The table holds calculated energy above the bulk and electron affinity of 11 sheets that contain tellurium. Method: r2SCAN+D3(BJ). Program: GPAW 26.7.0.

```
crystal,form,energy above the bulk (J/m²),electron affinity (eV)
TeSeO6,2 layers,0.3,6.48
BiSb3Te6,single layer,0.3,4.21
As2Te3,single layer,0.4,4.14
Sb4Te3Se3,2 layers,0.3,4.52
AlTe,single layer,0.2,3.04
BiSbTe2Se,2 layers,0.3,4.42
Sb2Te2Se,single layer,0.3,4.35
CrGeTe3,2 layers,0.3,4.52
CrSiTe3,single layer,0.3,4.39
HfTeS,2 layers,0.3,4.92
Sb4Te5Se,2 layers,0.3,4.34
```

No clear link between the energy above the bulk and the electron affinity appears here.